For 11 crystals of two elements we have calculated the product of resistivity and mean free path, Drude plasma energy and Fermi velocity with r2SCAN, and the runs were done in the unnamed plane-wave code. The results are tabulated below. Before these calculations, all structures were relaxed with PBEsol.

| crystal | resistivity × mean free path (×10⁻¹⁶ Ω m²) | Drude plasma energy (eV) | mean Fermi velocity (×10⁵ m/s) |
|---|---|---|---|
| ZnCd (Fd-3m) | 6.57 | 10.890 | 16.1 |
| YC2 (I4/mmm) | 10.42 | 7.107 | 9.7 |
| LaC2 (I4/mmm) | 12.47 | 5.873 | 7.7 |
| LaZn (CsCl type) | 11.18 | 5.101 | 4.5 |
| Ir3Si (Cu3Au type) | 8.57 | 4.949 | 2.9 |
| TiGa (CsCl type) | 8.00 | 4.925 | 3.0 |
| YGa2 (P6/mmm) | 15.30 | 4.881 | 6.8 |
| NiS (NiAs type) | 10.83 | 4.618 | 3.6 |
| ScZn (Fd-3m) | 11.78 | 3.568 | 2.1 |
| RbN2 (I4/mmm) | 16.67 | 3.459 | 3.4 |
| RbS2 (I4/mmm) | 18.36 | 2.820 | 2.6 |

The highest Fermi velocity in the table belongs to ZnCd (16.1 ×10⁵ m/s), and the lowest to ScZn (2.1 ×10⁵ m/s). Fermi velocity and Drude plasma energy broadly go together here: a higher Fermi velocity usually comes with a higher Drude plasma energy. Compare NiS and Ir3Si. Although NiS has the higher Fermi velocity (3.6 ×10⁵ m/s, with 2.9 ×10⁵ m/s for Ir3Si), its Drude plasma energy is lower, at 4.618 eV against 4.949 eV.